**Films with (010) faces that contain arsenic, computed band gap and surface energy**

This entry records calculated band gap and surface energy for 13 films with (010) faces that contain arsenic. All values were obtained with PBE as implemented in GPAW.

| crystal | crystal structure | film | band gap (eV) | surface energy (J/m²) |
|---|---|---|---|---|
| As2Te2S(010) | C2/m | 3.9 Å | 0.98 | 0.1 |
| Bi4AsTe4I(010) | C2/m | 4.3 Å | 0.74 | 0.2 |
| In3Sb2As(010) | Imm2 | 13.8 Å | 0.25 | 0.4 |
| AlGaIn2As4(010) | Cm | 4.2 Å | 1.68 | 0.4 |
| AlGaSbAs(010) | Cm | 8.4 Å | 1.06 | 0.5 |
| Ba3Cd2As4(010) | C2/m | 4.7 Å | 0.36 | 0.6 |
| AlIn2As3(010) | Cc | 6.4 Å | 0.47 | 0.6 |
| Al3Ga2Sb2As3(010) | Cm | 6.3 Å | 0.24 | 0.6 |
| Lu2Al2InAs(010) | Amm2 | 8.4 Å | 0.00 | 0.6 |
| Al2GaAs2P(010) | Cm | 10.0 Å | 0.92 | 0.8 |
| MoAsP(010) | Cmc2_1 | 11.6 Å | 0.00 | 1.0 |
| CoRhAs(010) | Pnma | 5.7 Å | 0.00 | 1.5 |
| CoPdAs(010) | Pnma | 5.5 Å | 0.00 | 1.5 |

A larger band gap generally goes together with a lower surface energy in this table. Comparing Al2GaAs2P(010) with In3Sb2As(010) gives a counterexample. The band gap is larger for Al2GaAs2P(010) (0.92 eV against 0.25 eV), while the surface energy is higher (0.8 J/m² against 0.4 J/m²).